Calculated distance to the site's neighbours, change in volume per atom and maximum atomic spin moment of titanium-doped crystals

Below you will find 13 titanium-doped crystals. Their distance to the site's neighbours, change in volume per atom and maximum atomic spin moment were computed with r2SCAN in VASP 6.6.1.

<table>
<tr><th>crystal</th><th>crystal structure</th><th>defect</th><th>mean distance to neighbours (Å)</th><th>change in volume (%)</th><th>max. spin moment of an atom (μB)</th></tr>
<tr><td>AuSn</td><td>NiAs type</td><td>Ti-doped, cell of 32 atoms</td><td>2.80</td><td>-1.0</td><td>1.191</td></tr>
<tr><td>AlGa3Sb4</td><td>R3m</td><td>Ti-doped, cell of 32 atoms</td><td>2.71</td><td>0.8</td><td>0.857</td></tr>
<tr><td>GaAgTe2</td><td>I-42d</td><td>Ti-doped, cell of 32 atoms</td><td>2.69</td><td>0.6</td><td>0.889</td></tr>
<tr><td>NbFeSb</td><td>half-Heusler</td><td>Ti-doped, cell of 24 atoms</td><td>2.59</td><td>-0.2</td><td>0.316</td></tr>
<tr><td>K2NaGaAs2</td><td>C2/c</td><td>Ti-doped, cell of 24 atoms</td><td>2.56</td><td>0.6</td><td>0.793</td></tr>
<tr><td>Al6SbAs5</td><td>P3m1</td><td>Ti-doped, cell of 48 atoms</td><td>2.52</td><td>0.5</td><td>0.846</td></tr>
<tr><td>AlInAs2</td><td>Cm</td><td>Ti-doped, cell of 24 atoms</td><td>2.51</td><td>-0.9</td><td>0.833</td></tr>
<tr><td>ScCuTeS</td><td>Pmm2</td><td>Ti-doped, cell of 32 atoms</td><td>2.36</td><td>-0.9</td><td>0.803</td></tr>
<tr><td>YCuO2</td><td>R-3m</td><td>Ti-doped, cell of 28 atoms</td><td>2.10</td><td>-3.4</td><td>0.851</td></tr>
<tr><td>SrBi2O6</td><td>P-31m</td><td>Ti-doped, cell of 27 atoms</td><td>1.98</td><td>-2.3</td><td>0.144</td></tr>
<tr><td>KLiNb2O6</td><td>C2</td><td>Ti-doped, cell of 30 atoms</td><td>1.95</td><td>-1.5</td><td>0.432</td></tr>
<tr><td>Si3Bi2O9</td><td>P6_3/m</td><td>Ti-doped, cell of 28 atoms</td><td>1.91</td><td>-2.8</td><td>0.839</td></tr>
<tr><td>KNbO3</td><td>R3m</td><td>Ti-doped, cell of 35 atoms</td><td>1.88</td><td>-1.1</td><td>0.085</td></tr>
</table>

If you compare pairs of crystals, the one with the larger distance to the site's neighbours mostly also has the larger change in volume per atom. The tendency does not hold for Ti-doped AuSn and Ti-doped K2NaGaAs2. The distance to the site's neighbours of Ti-doped AuSn is 2.80 Å and that of Ti-doped K2NaGaAs2 is 2.56 Å, but the change in volume per atom of Ti-doped AuSn (-1.0 %) is smaller than that of Ti-doped K2NaGaAs2 (0.6 %).

The change in volume per atom ranges from -3.4 % for Ti-doped YCuO2 up to 0.8 % for Ti-doped AlGa3Sb4. The mean change in volume per atom is -2.2 % for the 5 crystals that contain oxygen and -0.1 % for all others. Compare Ti-doped Si3Bi2O9 and Ti-doped KNbO3. Their distance to the site's neighbours is close (1.91 Å versus 1.88 Å), while their change in volume per atom is not (-2.8 % versus -1.1 %).